Here we look at 9 crystals that contain antimony. Their density, maximum zone-centre phonon frequency without LO shift and minimum optical phonon frequency were calculated in SevenNet 0.13.0 with SevenNet-l3i5, and the table below shows the results.

\begin{tabular}{lrrr}
\hline
crystal & density (g/cm³) & max. phonon at Γ, no LO shift (cm⁻¹) & min. optical phonon at Γ (cm⁻¹) \\
\hline
Y4SbClO4 (C2/m) & 5.0 & 494 & -37.2 \\
Ga6Sb3As2P (P31m) & 5.1 & 319 & 58.9 \\
AlIn5Sb2As4 (Pmm2) & 5.2 & 330 & 33.8 \\
SiSb2O5 (Cmc2\_1) & 5.2 & 992 & -32.5 \\
Y2V2AlSb (Amm2) & 5.4 & 324 & 76.1 \\
CdSnSb2 (R3m) & 5.4 & 174 & 22.9 \\
Ga5BiSb4 (R3m) & 5.7 & 178 & 24.6 \\
GeSb2Te2Se2 (I-4m2) & 6.0 & 149 & -102.1 \\
Pt4PbBi2Sb (Pmm2) & 13.8 & 163 & 29.8 \\
\hline
\end{tabular}

- As a rule, though not without exceptions, the crystals whose maximum zone-centre phonon frequency without LO shift is higher are those whose density is lower.
- Contrary to this tendency, AlIn5Sb2As4 has a higher maximum zone-centre phonon frequency without LO shift than Ga6Sb3As2P (330 cm⁻¹ against 319 cm⁻¹), while its density is higher (5.2 g/cm³ against 5.1 g/cm³).
- As for the density, the two ends of the range are marked by Pt4PbBi2Sb with 13.8 g/cm³ and by Y4SbClO4 with 5.0 g/cm³.

When you look through the phonon frequencies in the table, keep in mind that a negative value stands for an imaginary frequency, so any such value shows that the structure is not stable in this form. The calculations cannot tell us whether each of these crystals can be made, and a few of them exist only on paper.